The table below lists the volume per atom and density of 15 crystals that contain germanium, as calculated with PBE in the unnamed code. The mean atomic mass listed in the table is not a result of the calculations but follows directly from the chemical formula.

| crystal | structure | mean atomic mass (u) | volume per atom (Å³) | density (g/cm³) |
|---|---|---|---|---|
| GeSn2Pb | P-4m2 | 129.3 | 35.01 | 6.13 |
| Ir2SiGe | Pmm2 | 121.3 | 14.51 | 13.88 |
| GeSnSb2Te5 | Cm | 119.2 | 33.42 | 5.92 |
| GePb4C3 | P-4m2 | 117.2 | 22.55 | 8.63 |
| GeSnTe2 | R-3m | 111.6 | 29.95 | 6.19 |
| GeSb2Te3Se | Imm2 | 111.1 | 32.59 | 5.66 |
| Hf4Co4Ge7 | I4/mmm | 97.2 | 15.13 | 10.67 |
| La3ScGe3 | P-6m2 | 97.1 | 28.87 | 5.58 |
| GeSn | P2_1/m | 95.7 | 30.05 | 5.29 |
| Ge7Sn | P-43m | 78.4 | 25.43 | 5.12 |
| SiGe3 | R3m | 61.5 | 22.87 | 4.46 |
| Co2SiGe | P2_1 | 54.6 | 11.65 | 7.79 |
| SiGe3Sn4N8 | P1 | 52.1 | 16.84 | 5.13 |
| ZnGeO2 | P4/nmm | 42.5 | 15.39 | 4.59 |
| Si4GeC5 | R3m | 24.5 | 10.83 | 3.76 |

- The values of density are bounded by those of Ir2SiGe and Si4GeC5, at 13.88 g/cm³ and 3.76 g/cm³ respectively.
- Where the density is higher, the mean atomic mass is usually higher too.
- This does not hold for Hf4Co4Ge7 and GeSn2Pb. The density is 10.67 g/cm³ for Hf4Co4Ge7 and 6.13 g/cm³ for GeSn2Pb, while the mean atomic mass is 97.2 u and 129.3 u, so the mean atomic mass of Hf4Co4Ge7 is lower.
- Its heavier atoms notwithstanding, GeSn2Pb is less dense than Hf4Co4Ge7. The explanation lies in the volume per atom, which is 35.01 Å³ for GeSn2Pb and 15.13 Å³ for Hf4Co4Ge7.